Calculated values of mean nearest-neighbour distance and effective hole mass for 7 crystals of space group Cm are given below. All runs used r2SCAN in VASP 6.6.1.

```
crystal      mean nearest-neighbour distance (Å)  hole mass (mₑ)
Al2In4SbAs5                                 2.54             0.1
AlIn3P4                                     2.46             0.2
ZnCdTe2                                     2.70             0.3
Al3SbAsP                                    2.44             0.3
AlGa4P4N                                    2.19             0.3
ZnCd3S4                                     2.44             0.4
ZnGe2SnN4                                   1.90             0.8
```

A larger mean nearest-neighbour distance tended to go with a smaller effective hole mass in this table. Against this tendency, the effective hole mass of ZnCdTe2 (0.3 mₑ) was larger than that of AlIn3P4 (0.2 mₑ), even though ZnCdTe2 had the larger mean nearest-neighbour distance (2.70 Å against 2.46 Å). Of the crystals in the table, ZnGe2SnN4 had the largest effective hole mass (0.8 mₑ) and Al2In4SbAs5 the smallest effective hole mass (0.1 mₑ). Some of these crystals exist only on paper. Calculations of this kind gave no indication whether all of them can be made.